# Properties of crystals of space group P4/mmm: maximum instantaneous d-shell moment, quasiparticle mass enhancement and Sommerfeld coefficient

This table contains maximum instantaneous d-shell moment, quasiparticle mass enhancement and Sommerfeld coefficient of 14 crystals of space group P4/mmm, computed at the PBEsol+DMFT level with w2dynamics 1.1.5 on the bands of Quantum ESPRESSO 7.5. All structures had previously been relaxed using PBEsol. The calculations assume a paramagnet at 600 K.

| crystal | max. instantaneous moment of a d shell (μB) | mass enhancement | Sommerfeld coefficient γ (mJ/(K²·mol of atoms)) |
|---|---|---|---|
| CoAg | 1.868 | 10.726 | 57.3 |
| MnAl2 | 2.177 | 2.522 | 6.3 |
| MnCo | 2.257 | 2.099 | 9.1 |
| V2AlFe3 | 1.829 | 1.676 | 4.8 |
| Sc2AlCo | 1.485 | 1.570 | 2.7 |
| Sc2InCo | 1.479 | 1.562 | 2.5 |
| GaCo4Ru3 | 1.559 | 1.536 | 5.3 |
| NbV3 | 1.957 | 1.355 | 5.7 |
| Sc2CoPb | 1.441 | 1.331 | 2.3 |
| Al5Co4Pt | 1.318 | 1.329 | 0.9 |
| V3Mo | 1.924 | 1.298 | 4.5 |
| PtRu | 1.607 | 1.190 | 3.6 |
| Al2PtRu | 1.360 | 1.062 | 0.4 |
| HfAlPd2 | 0.738 | 1.008 | 1.6 |

Crystals with a larger maximum instantaneous d-shell moment mostly have a larger Sommerfeld coefficient as well. An exception is seen for MnAl2 and CoAg: MnAl2 has the larger maximum instantaneous d-shell moment of the two (2.177 μB against 1.868 μB), yet its Sommerfeld coefficient is smaller (6.3 mJ/(K²·mol of atoms) against 57.3 mJ/(K²·mol of atoms)). A further exception is given by V3Mo and GaCo4Ru3: the maximum instantaneous d-shell moment of V3Mo is larger (1.924 μB against 1.559 μB), yet its Sommerfeld coefficient is smaller (4.5 mJ/(K²·mol of atoms) against 5.3 mJ/(K²·mol of atoms)).